The minimum direct gap and ionisation energy of 7 films that contain gallium were calculated with HSE06 by means of VASP. The values are reported in the table below. Relaxation of the crystal structures had been carried out with PBEsol before the present calculations were made.

| crystal | crystal structure | film | minimum direct gap (eV) | ionisation energy (eV) |
|---|---|---|---|---|
| LiGaO2(001) | I4_1/amd | 6.4 Å | 3.6 | 6.77 |
| Al2Ga2InP5(100) | I-4m2 | 3.9 Å | 2.6 | 5.92 |
| GaIn2As3(100) | Imm2 | 8.4 Å | 1.7 | 5.30 |
| Al2GaAs3(100) | Imm2 | 6.0 Å | 1.3 | 5.69 |
| Al4GaAs5(100) | I-4 | 18.0 Å | 1.2 | 5.37 |
| GaBP2(11-20) | P3m1 | 5.2 Å | 1.1 | 5.71 |
| Ga3Sb2As(100) | I-4m2 | 6.3 Å | 1.0 | 4.97 |

- The ionisation energy tends to be higher where the minimum direct gap is larger.
- Comparison of GaIn2As3(100) with GaBP2(11-20) shows a departure from this pattern. The minimum direct gap of GaIn2As3(100) is larger (1.7 eV compared with 1.1 eV), whereas its ionisation energy is lower (5.30 eV compared with 5.71 eV).
- A mean ionisation energy of 5.33 eV is obtained for the 4 crystals that contain arsenic, as compared with 6.13 eV for the others.
- At one end of the range lies LiGaO2(001), with an ionisation energy of 6.77 eV, and at the other end lies Ga3Sb2As(100), with an ionisation energy of 4.97 eV.